Using SIESTA and PBEsol, the ionisation energy and band gap were calculated for 10 films that contain scandium. The results are tabulated below. Structural relaxation was carried out beforehand with PBE, and the resulting structures were used without further change.

```
crystal            crystal structure                    film  ionisation energy (eV)  band gap (eV)
ScAl3O6(10-10)                 P-3m1                   8.2 Å                   6.363            3.1
Sc2TiSiO7(010)                    Cm                  13.1 Å                   6.166            3.7
ScZnInO4(11-20)                  R3m                   8.6 Å                   5.334            1.8
ScAlN2(10-10)                   R-3m                   3.5 Å                   4.210            1.6
ScGaN2(11-20)                   P3m1                  10.2 Å                   4.163            1.9
Sc3In2N5(110)                 I4/mmm                   9.2 Å                   4.112            0.6
Sc2GaN3(010)                    Immm                   9.0 Å                   4.026            0.9
Sc2AlN3(10-10)                     –  8 Å, Sc at the surface                   3.715            0.7
YSc2N3(010)                     Immm                   4.7 Å                   2.929            0.4
Y2Sc4Al3N9(10-10)                  –   8 Å, Y at the surface                   2.836            0.4
```

A mean band gap of 2.9 eV is found for the 3 crystals that contain oxygen, against 0.9 eV for all other entries. A larger band gap usually goes with a higher ionisation energy in this table. The trend does not hold for Sc2TiSiO7(010) and ScAl3O6(10-10). Although the band gap of Sc2TiSiO7(010) is larger (3.7 eV compared with 3.1 eV), its ionisation energy of 6.166 eV is lower than the 6.363 eV of ScAl3O6(10-10).